## Progress table: formation energy, density and lattice parameter a of crystals with the zinc-blende structure

Below are the formation energy, density and lattice parameter a for 9 crystals with the zinc-blende structure. I obtained every value from TPSS calculations run in VASP 6.6.1.

| crystal | formation energy (eV/atom) | density (g/cm³) | a (Å) |
|---|---|---|---|
| TiN | −1.440 | 4.23 | 4.5980 |
| TaN | −0.607 | 12.05 | 4.7545 |
| ScN | −1.647 | 3.34 | 4.8955 |
| GaAs | −0.340 | 5.15 | 5.7134 |
| BiSb | 0.289 | 6.08 | 7.1238 |
| InAs | −0.208 | 5.38 | 6.1639 |
| AlAs | −0.492 | 3.64 | 5.7078 |
| SiC | −0.370 | 3.20 | 4.3645 |
| BeO | −2.815 | 2.98 | 3.8187 |

TaN comes out with the highest density in the table, 12.05 g/cm³, while the lowest density, 2.98 g/cm³, belongs to BeO. I see a general tendency for a larger lattice parameter a to go with a higher density. The trend fails for GaAs and TaN. GaAs leads in lattice parameter a, 5.7134 Å to 4.7545 Å, and yet its density of 5.15 g/cm³ is lower than the 12.05 g/cm³ of TaN. Replacing one element by the members below it in its group raises the density at every step: AlAs 3.64 g/cm³, GaAs 5.15 g/cm³, InAs 5.38 g/cm³.